Computed band gaps for crystals that contain aluminium

The table below collects the band gaps for 13 crystals that contain aluminium, computed with LDA in PySCF. Just so it's clear where the structures come from, they had been relaxed with PBE beforehand, not with the method used for these values. Unlike the other columns, the mean atomic mass follows from the formula alone.

```
crystal	structure	mean atomic mass (u)	band gap (eV)
Al2Cu	CdI2 type	39	0.000
AlGa2P2N	P3m1	40	0.000
AlSb	I-4m2	74	0.000
EuAl2Si2	P-3m1	52	0.000
AlGaAsN	Pmm2	46	0.000
Al2SbP	Ima2	52	0.194
Al2SbP	P-4m2	52	0.535
Al3GaSbAs2P	Amm2	57	0.576
Al2InAs3	Cmc2_1	66	0.836
Al5Sb2AsP2	P1	52	1.243
Al5Sb2P3	C2	47	1.250
Al5Sb2As3	C2	60	1.302
LiAlO2	P3m1	16	1.851
```

Sorting these crystals by mean atomic mass tells us nothing clear about their band gap.